# Formation energy, mean nearest-neighbour distance and density of states near the Fermi level for a set of crystals that contain silicon

For 9 crystals that contain silicon, we collect here the formation energy, mean nearest-neighbour distance and density of states near the Fermi level as obtained from vdW-DF3-opt2 calculations carried out in Quantum ESPRESSO.

```
crystal        structure  formation energy (eV/atom)  mean nearest-neighbour distance (Å)  DOS within 0.2 eV of the Fermi level (states/eV per atom)
WSiC2             Pmc2_1                      0.3043                                1.917                                                        0.3
Si5C               I-4m2                      0.2217                                2.173                                                        0.0
TiNb2SiC4           P3m1                     -0.0423                                2.000                                                        0.5
HfMoSi              Fmmm                     -0.4827                                2.612                                                        0.7
ZrTa2MoSi2          Fmm2                     -0.5069                                2.612                                                        0.6
ZrMoSi              Fmmm                     -0.5092                                2.617                                                        0.8
PtIrSi      half-Heusler                     -0.6357                                2.448                                                        0.3
PdPtSi      half-Heusler                     -0.6447                                2.469                                                        0.5
ZrHfTa2Si2          Fmm2                     -0.6489                                2.662                                                        0.5
```

The mean nearest-neighbour distance and the formation energy broadly move in opposite directions: where the mean nearest-neighbour distance is larger, the formation energy is usually lower. Not every pair follows this pattern. Although HfMoSi has a larger mean nearest-neighbour distance than PtIrSi, 2.612 Å versus 2.448 Å, its formation energy of -0.4827 eV/atom is higher than that of PtIrSi, which is -0.6357 eV/atom. A second exception concerns ZrMoSi and PdPtSi. Although ZrMoSi has the larger mean nearest-neighbour distance (2.617 Å against 2.469 Å), its formation energy is higher than that of PdPtSi (-0.5092 eV/atom against -0.6447 eV/atom). Among these crystals, ZrHfTa2Si2 has the largest mean nearest-neighbour distance, at 2.662 Å, while WSiC2 has the smallest, at 1.917 Å.